## Density of states near the Fermi level and work function for films with (0001) faces

For 8 films with (0001) faces, SIESTA calculations at the PBE level give the density of states near the Fermi level and work function shown below. The geometries come from an earlier relaxation with PBEsol.

| crystal | crystal structure | film | DOS within 0.2 eV of the Fermi level (states/eV per atom) | work function (eV) |
|---|---|---|---|---|
| CdAg3(0001) | P6_3/mmc | 9.5 Å | 0.426 | 4.362 |
| Co3Si(0001) | P6_3/mmc | 7.8 Å | 1.606 | 4.769 |
| BaPb3(0001) | R-3m | 22.9 Å | 0.492 | 2.767 |
| NbSi2(0001) | P6_222 | 6.6 Å | 0.879 | 3.887 |
| Co(0001) | P6_3/mmc | 4.0 Å | 0.767 | 4.857 |
| YAl3(0001) | P6_3/mmc | 9.1 Å | 0.675 | 3.549 |
| Ti(0001) | P6/mmm | 15.8 Å | 1.127 | 2.943 |
| In3Ni2(0001) | P-3m1 | 10.6 Å | 0.455 | 3.913 |

The density of states near the Fermi level does not follow the work function in any clear way. The largest work function belongs to Co(0001) (4.857 eV), the smallest to BaPb3(0001) (2.767 eV).